Results for crystals that contain thorium: Fermi velocity and formation energy

The table gives Fermi velocity and formation energy of 7 crystals that contain thorium. These are calculated values, obtained with r2SCAN+SOC in the unnamed code.

```
crystal   structure  mean Fermi velocity (×10⁵ m/s)  formation energy (eV/atom)
ThRh3    Cu3Au type                           4.539                      −0.745
ThSi      CsCl type                           3.501                      −0.374
ThSi2        P6/mmm                           6.501                      −0.627
ThPt3    Cu3Au type                           1.727                      −1.089
ThSi       P6_3/mmc                           2.776                      −0.300
ThSi2        I4/mmm                           6.109                      −0.238
ThSi      NiAs type                           3.689                      −0.436
```

The formation energy of ThSi2 (I4/mmm) is the highest in the set (−0.238 eV/atom). The formation energy of ThPt3 is the lowest (−1.089 eV/atom). In this table the formation energy and the Fermi velocity show no clear relation.